# Table of formation energy and volume per atom for crystals that contain cobalt

Calculations with PBEsol in GPAW gave the formation energy and volume per atom of 15 crystals that contain cobalt, which are listed in the table. The column of mean atomic mass was derived from the chemical formula alone and was not calculated.

| crystal | formation energy (eV/atom) | volume per atom (Å³) | mean atomic mass (u) |
|---|---|---|---|
| CoPdRuSi6 (Imm2) | −0.4299 | 14.175 | 48 |
| CoPdRuSi6 (I4mm) | −0.4038 | 14.364 | 48 |
| Al2CoRu (I4/mmm) | −0.6183 | 12.363 | 53 |
| Co3InN (Pm-3m) | −0.1296 | 10.966 | 61 |
| Al3Co2Ir (P4/mmm) | −0.7035 | 12.079 | 65 |
| CoGe (NiAs type) | −0.2265 | 13.272 | 66 |
| CoNiGe4 (P4/mmm) | −0.2450 | 14.793 | 68 |
| TiTaCo9W (P4mm) | −0.2346 | 11.300 | 79 |
| VCo4W3P4 (Pm) | −0.6423 | 11.725 | 80 |
| BaCo2As2 (I4/mmm) | −0.6357 | 18.968 | 81 |
| CoPtSiGe (Pm) | −0.5633 | 13.756 | 89 |
| MnCo2Pb (Heusler) | 0.2425 | 13.564 | 95 |
| CoIrGe2 (P2_1) | −0.2405 | 13.408 | 99 |
| CoPtMo2 (I4/mmm) | −0.1573 | 13.751 | 111 |
| CoCuW2 (P4/mmm) | 0.2089 | 13.172 | 123 |

The table showed no evident trend linking the formation energy to the volume per atom.